For 8 crystals of four elements, the table gives the mean nearest-neighbour distance, density and formation energy as we calculate them with PBEsol, using SIESTA 5.4.2.

```json
[
  {"crystal": "Si2GePbO8 (P3m1)", "mean nearest-neighbour distance (Å)": 1.698, "density (g/cm³)": 3.0, "formation energy (eV/atom)": -1.56},
  {"crystal": "AlGa2InP4 (Pm)", "mean nearest-neighbour distance (Å)": 2.394, "density (g/cm³)": 3.9, "formation energy (eV/atom)": -0.37},
  {"crystal": "Ca2TaAlO6 (Fm-3m)", "mean nearest-neighbour distance (Å)": 2.052, "density (g/cm³)": 5.7, "formation energy (eV/atom)": -3.25},
  {"crystal": "Zr2TiNbN2 (Amm2)", "mean nearest-neighbour distance (Å)": 2.139, "density (g/cm³)": 6.8, "formation energy (eV/atom)": -1.47},
  {"crystal": "BaZn3Pb2O6 (C2)", "mean nearest-neighbour distance (Å)": 2.080, "density (g/cm³)": 7.4, "formation energy (eV/atom)": -1.57},
  {"crystal": "LaTi2BiO6 (R32)", "mean nearest-neighbour distance (Å)": 2.087, "density (g/cm³)": 7.4, "formation energy (eV/atom)": -2.81},
  {"crystal": "Li4CdAu2Sn (R3m)", "mean nearest-neighbour distance (Å)": 2.763, "density (g/cm³)": 8.1, "formation energy (eV/atom)": -0.48},
  {"crystal": "NbW2Mo3C6 (P3m1)", "mean nearest-neighbour distance (Å)": 2.185, "density (g/cm³)": 10.9, "formation energy (eV/atom)": -0.25}
]
```

The mean nearest-neighbour distance is largest for Li4CdAu2Sn, at 2.763 Å, and smallest for Si2GePbO8, at 1.698 Å. The mean nearest-neighbour distance tends to rise with the formation energy: where the formation energy is higher, the mean nearest-neighbour distance is mostly larger too. Si2GePbO8 and LaTi2BiO6 go against this tendency: Si2GePbO8 has the higher formation energy (-1.56 eV/atom against -2.81 eV/atom), yet its mean nearest-neighbour distance is smaller, 1.698 Å against 2.087 Å. Likewise, NbW2Mo3C6 shows the higher formation energy (-0.25 eV/atom, compared with -0.48 eV/atom for Li4CdAu2Sn), while its mean nearest-neighbour distance is smaller: 2.185 Å against 2.763 Å for Li4CdAu2Sn.